**Mean nearest-neighbour distance and Debye temperature of crystals of space group P6_3mc**

Here we look at 7 crystals of space group P6_3mc. Their mean nearest-neighbour distance and Debye temperature were calculated with SevenNet-l3i5, using SevenNet 0.13.0, and are given in the table.

| crystal | mean nearest-neighbour distance (Å) | elastic Debye temperature (K) |
|---|---|---|
| LaAuPb | 3.01 | 140.1 |
| ScCdGe | 2.77 | 214.8 |
| Sr2Li2AlSn | 3.12 | 220.3 |
| MgZnSe2 | 2.51 | 233.0 |
| HfSiC2 | 1.96 | 386.8 |
| ZrSiC2 | 1.99 | 450.2 |
| TiSiC2 | 1.92 | 588.1 |

Crystals with a higher Debye temperature mostly have a smaller mean nearest-neighbour distance. This does not hold for Sr2Li2AlSn and LaAuPb, though: the Debye temperature of Sr2Li2AlSn is higher (220.3 K compared with 140.1 K), yet its mean nearest-neighbour distance is larger than that of LaAuPb (3.12 Å compared with 3.01 Å). We can follow a single element down its group in TiSiC2 588.1 K, ZrSiC2 450.2 K, HfSiC2 386.8 K. The Debye temperature decreases at each step. We split the table into the 3 crystals that contain carbon and the others. The mean Debye temperature is 475.0 K for the first group and 202.1 K for the second.